The values in the following table are density of states near the Fermi level and substitution energy for 19 point defects in crystals that contain sulfur, all computed with r2SCAN+D3(BJ) in VASP.

| crystal | crystal structure | defect | DOS within 0.4 eV of the Fermi level (states/eV per atom) | substitution energy (eV) |
|---|---|---|---|---|
| Hf2TeSeS2 | P3m1 | I-doped, cell of 24 atoms | 0.29 | -0.2 |
| Nb2Sn2SeS7 | P3m1 | Bi-doped, cell of 36 atoms | 0.34 | 3.0 |
| PtSeS | P-3m1 | Ga-doped, cell of 24 atoms | 0.19 | -0.2 |
| W3MoTe4S4 | Pm | Br-doped, cell of 24 atoms | 0.26 | 0.9 |
| Ta2W2TeS7 | P3m1 | P-doped, cell of 36 atoms | 0.34 | 2.2 |
| TaW3S8 | Pmm2 | Nb-doped, cell of 24 atoms | 0.34 | -0.9 |
| TaPt3Se4S4 | P3m1 | Br-doped, cell of 36 atoms | 0.19 | -0.1 |
| NbMoS4 | Cm | Bi-doped, cell of 36 atoms | 0.37 | 2.0 |
| NbReW2S8 | Pmm2 | Mo-doped, cell of 24 atoms | 0.32 | -0.2 |
| TaS2 | R-3m | O-doped, cell of 24 atoms | 0.45 | -1.7 |
| TaWSeS3 | P3m1 | Bi-doped, cell of 36 atoms | 0.46 | 2.5 |
| Nb2CS2 | R-3m | Cl-doped, cell of 35 atoms | 0.28 | -0.6 |
| TaReMo2S8 | Pmm2 | Br-doped, cell of 24 atoms | 0.27 | 0.1 |
| Zr3PtTe4S4 | Pm | Cl-doped, cell of 24 atoms | 0.22 | -0.4 |
| TaMoS4 | P-6m2 | Cl-doped, cell of 24 atoms | 0.41 | 0.6 |
| VMoS4 | P-6m2 | Sb-doped, cell of 24 atoms | 0.13 | 4.5 |
| TaMo3S8 | P-6m2 | Cl-doped, cell of 36 atoms | 0.31 | -0.6 |
| TiMoSe2S2 | P3m1 | As-doped, cell of 24 atoms | 0.27 | 1.9 |
| Pt4Se5S3 | P3m1 | Cl-doped, cell of 36 atoms | 0.24 | 0.6 |

Of all entries, Sb-doped VMoS4 shows the highest substitution energy (4.5 eV) and O-doped TaS2 the lowest (-1.7 eV). Across these crystals, the substitution energy does not follow the density of states near the Fermi level in any obvious way. The energies listed are for neutral defects, where atoms are exchanged with the pure elements.